For this table we took 7 crystals of space group P3m1 that contain arsenic and ran vdW-DF-C09 calculations in SIESTA 5.4.2 to get their formation energy, density and lattice parameter a.

```
crystal      formation energy (eV/atom)  density (g/cm³)  a (Å)
Ga6AsP5                          −0.352            4.249  3.894
Al6AsP5                          −0.571            2.542  3.912
Al3As2P                          −0.517            3.214  3.995
AlGa2SbAs2                       −0.235            4.751  4.162
In6AsP5                          −0.163            4.799  4.205
Ga2InSbAs2                       −0.141            5.338  4.241
Ga2In4Sb5As                      −0.066            5.508  4.482
```

Crystals whose density was higher usually had a lattice parameter a that was larger as well, with some exceptions. An exception we marked was Ga6AsP5. Its density of 4.249 g/cm³ was higher than the 2.542 g/cm³ of Al6AsP5, but its lattice parameter a of 3.894 Å came out smaller than the 3.912 Å of Al6AsP5. In the series Al6AsP5 3.912 Å, Ga6AsP5 3.894 Å, In6AsP5 4.205 Å, with only one element changed down a group, the lattice parameter a did not rise or fall all the way through.